This table gives the shear modulus, mean nearest-neighbour distance and minimum optical phonon frequency of 15 crystals of space group Cm that contain carbon. All values were calculated with PET-OMAD-S using UPET.

```
crystal,shear modulus (GPa),mean nearest-neighbour distance (Å),min. optical phonon at Γ (cm⁻¹)
Nb3V3CN5,170.9,2.09,181
Ti4Mo4C5,110.5,2.08,171
Zr3Nb3CN5,141.4,2.19,160
Zr2Nb3C2N3,142.1,2.20,132
VW3CN3,117.4,1.97,113
Si5SnC2,60.7,2.04,92
Si4Ge3SnC2,61.0,2.08,87
Si4Ge2C,60.2,2.13,81
Si9GeC2,63.4,2.07,74
Ge11C3,57.3,2.13,66
NbSi3Ge2C2,75.1,2.04,64
ZrSi5Ge5C,31.9,2.24,61
Ge3C,58.6,2.12,59
Ge11C,42.4,2.29,50
Si3Ge2Sn3C4,37.1,2.05,20
```

The shear modulus ranges from 31.9 GPa for ZrSi5Ge5C to 170.9 GPa for Nb3V3CN5. Crystals with a higher shear modulus tend to have a higher minimum optical phonon frequency as well, although the trend is not without exceptions. For NbSi3Ge2C2 and Si5SnC2, the trend is reversed: NbSi3Ge2C2 has the higher shear modulus of the two (75.1 GPa and 60.7 GPa), but the minimum optical phonon frequency of NbSi3Ge2C2 (64 cm⁻¹) is lower than that of Si5SnC2 (92 cm⁻¹). The mean shear modulus is 142.9 GPa among the 4 crystals that contain nitrogen and 59.8 GPa among the others.